Entries: 7 crystals of space group Pmm2. For each, density, Fermi velocity, mean nearest-neighbour distance and formation energy as calculated with PBEsol (VASP 6.6.1).

\begin{tabular}{lrrrr}
\hline
crystal & density (g/cm³) & mean Fermi velocity (×10⁵ m/s) & mean nearest-neighbour distance (Å) & formation energy (eV/atom) \\
\hline
NiPd2Rh & 11.62 & 2.28 & 2.5937 & 0.079 \\
CuIrMo2 & 13.25 & 3.97 & 2.6789 & -0.060 \\
TaRuP2 & 10.05 & 4.20 & 2.4400 & -0.681 \\
PtIrSi2 & 13.15 & 4.97 & 2.4134 & -0.633 \\
Si2GeC & 3.80 & 5.01 & 2.0765 & 0.367 \\
Al2CuAg & 6.34 & 8.41 & 2.6470 & -0.080 \\
Ge2SnAs & 6.74 & 9.55 & 2.7570 & 0.141 \\
\hline
\end{tabular}

Mean nearest-neighbour distance and density show no consistent trend here. Of all entries, Ge2SnAs has the largest mean nearest-neighbour distance and Si2GeC the smallest (2.7570 Å and 2.0765 Å).